# Formation energy and mean nearest-neighbour distance of crystals that contain nickel: calculated values

In the table that follows, 15 crystals that contain nickel are listed together with their formation energy and mean nearest-neighbour distance. These values were not measured but calculated, with SevenNet-l3i5 in SevenNet. The mean atomic mass listed in the table followed from the formula alone, not from the calculations.

| crystal | structure | mean atomic mass (u) | formation energy (eV/atom) | mean nearest-neighbour distance (Å) |
|---|---|---|---|---|
| Al2CoNi | Cm | 43 | -0.60 | 2.4463 |
| NiCu | R-3m | 61 | 0.01 | 2.5059 |
| MnNi | R-3m | 57 | 0.06 | 2.4717 |
| NiCu5 | C2/m | 63 | 0.01 | 2.5315 |
| Al6CoNiCu4 | P2/m | 44 | -0.29 | 2.4659 |
| CrFeNi4S8 | F-43m | 43 | -0.37 | 2.1992 |
| HfNi2 | cubic Laves | 99 | -0.49 | 2.5841 |
| Al4Ni3Pt | Pm | 60 | -0.72 | 2.4470 |
| Ni3Pd | Cu3Au type | 71 | 0.02 | 2.5798 |
| HfNi | Cmcm | 119 | -0.54 | 2.6322 |
| Ni2HgSi | P4/mmm | 87 | -0.21 | 2.4848 |
| NiAs | NiAs type | 67 | -0.30 | 2.4505 |
| CoNi2Pd3Si3 | I-4m2 | 64 | -0.13 | 2.3986 |
| Ti4Ni4Si3Ge | Pm | 49 | -0.83 | 2.4103 |
| NiCu8Ag6Pt | Pm | 88 | 0.07 | 2.6061 |

The mean atomic mass and the mean nearest-neighbour distance went largely together: a higher mean atomic mass usually came with a larger mean nearest-neighbour distance. One exception was CoNi2Pd3Si3: its mean atomic mass was higher than that of Al6CoNiCu4 (64 u against 44 u), yet its mean nearest-neighbour distance, 2.3986 Å, was smaller than the 2.4659 Å of Al6CoNiCu4. The mean nearest-neighbour distance ranged from 2.1992 Å for CrFeNi4S8 to 2.6322 Å for HfNi.